### Distance to the site's neighbours, change in volume per atom, substitution energy and density of states near the Fermi level of iridium-doped crystals

Using the unnamed code with PBE, the distance to the site's neighbours, change in volume per atom, substitution energy and density of states near the Fermi level were calculated for 9 iridium-doped crystals. The table shows the results.

| crystal | crystal structure | defect | mean distance to neighbours (Å) | change in volume (%) | substitution energy (eV) | DOS within 0.4 eV of the Fermi level (states/eV per atom) |
|---|---|---|---|---|---|---|
| GaHg2PtPb2 | R-3m | Ir-doped, cell of 24 atoms | 2.886 | -0.845 | 1.1 | 0.39 |
| Al3CoNiPt | C2/m | Ir-doped, cell of 24 atoms | 2.735 | -0.560 | 0.1 | 0.51 |
| Os | hcp | Ir-doped, cell of 36 atoms | 2.732 | 0.026 | -0.1 | 0.61 |
| PtSi | Pnma | Ir-doped, cell of 32 atoms | 2.668 | -0.518 | -0.3 | 0.24 |
| Cu3Pt | Cu3Au type | Ir-doped, cell of 32 atoms | 2.620 | -0.268 | 1.2 | 0.49 |
| Fe4Ni3Pt | Cmmm | Ir-doped, cell of 32 atoms | 2.572 | -0.388 | 0.5 | 0.81 |
| FeNi6Pt | P4/mmm | Ir-doped, cell of 32 atoms | 2.558 | -0.236 | 0.5 | 1.21 |
| MnFe6Co | P4/mmm | Ir-doped, cell of 32 atoms | 2.524 | 1.554 | 0.1 | 0.96 |
| Co4NiSi10 | C2/m | Ir-doped, cell of 30 atoms | 2.446 | 2.116 | 0.1 | 0.30 |

On the whole, the change in volume per atom is smaller where the distance to the site's neighbours is larger. Against this tendency, Ir-doped Os has a larger distance to the site's neighbours than Ir-doped Fe4Ni3Pt (2.732 Å against 2.572 Å) and still a larger change in volume per atom (0.026 % against -0.388 %). For the 6 crystals that contain platinum, the change in volume per atom averages -0.469 %. The other crystals average 1.232 %. Ir-doped Co4NiSi10 has the largest change in volume per atom in the table, 2.116 %, and Ir-doped GaHg2PtPb2 the smallest, -0.845 %. All defects here are neutral. Their energies refer to atoms exchanged with the pure elements.